# Minimum direct gap and electron affinity of films with (010) faces

The table below lists the minimum direct gap and electron affinity of 6 films with (010) faces, calculated with r2SCAN+D3(BJ) in GPAW. Prior to these calculations, the geometries were relaxed with PBE.

| crystal | crystal structure | film | minimum direct gap (eV) | electron affinity (eV) |
|---|---|---|---|---|
| Ga2Se3(010) | Cc | 6.0 Å | 1.9 | 4.106 |
| Ca2BrF3(010) | – | 8 Å, Br at the surface | 2.8 | 3.446 |
| Cd4Te3Se(010) | Cm | 9.2 Å | 1.9 | 3.902 |
| AlGa2As3(010) | Imm2 | 18.3 Å | 1.5 | 4.115 |
| CaF2(010) | – | 8 Å, F at the surface | 6.4 | 1.984 |
| AlGaTlP3(010) | Imm2 | 8.0 Å | 1.4 | 4.012 |

For most of the crystals, a larger electron affinity goes together with a smaller minimum direct gap. One departure from the trend involves Ga2Se3(010) and AlGaTlP3(010): Ga2Se3(010) has the larger electron affinity of the two (4.106 eV versus 4.012 eV) but the larger minimum direct gap (1.9 eV versus 1.4 eV). Separating the 3 crystals that contain gallium from the others gives mean values of the minimum direct gap of 1.6 eV and 3.7 eV, respectively.